## Crystals of two elements: band gaps

We calculated the band gaps of 10 crystals of two elements. The method was LDA. The calculations ran in FLEUR. These calculations start from structures relaxed with PBE+D3(BJ). The mean atomic mass is not a result of the calculations. It follows from the formula.

<table>
<tr><th>crystal</th><th>band gap (eV)</th><th>mean atomic mass (u)</th></tr>
<tr><td>RhTe2 (CdI2 type)</td><td>0.000</td><td>119.4</td></tr>
<tr><td>HgS (P3_221)</td><td>1.093</td><td>116.3</td></tr>
<tr><td>HfSe2 (Pa-3)</td><td>0.000</td><td>112.1</td></tr>
<tr><td>Sb2Se3 (Pnma)</td><td>0.697</td><td>96.1</td></tr>
<tr><td>CuBr (P4/nmm)</td><td>0.718</td><td>71.7</td></tr>
<tr><td>BeBr2 (Ibam)</td><td>4.944</td><td>56.3</td></tr>
<tr><td>CuS2 (Pa-3)</td><td>0.000</td><td>42.6</td></tr>
<tr><td>GaN (rock salt)</td><td>0.326</td><td>41.9</td></tr>
<tr><td>VS2 (R-3m)</td><td>0.000</td><td>38.4</td></tr>
<tr><td>NiO2 (P-3m1)</td><td>0.674</td><td>30.2</td></tr>
</table>

There is no clear link between the mean atomic mass and the band gap in this set.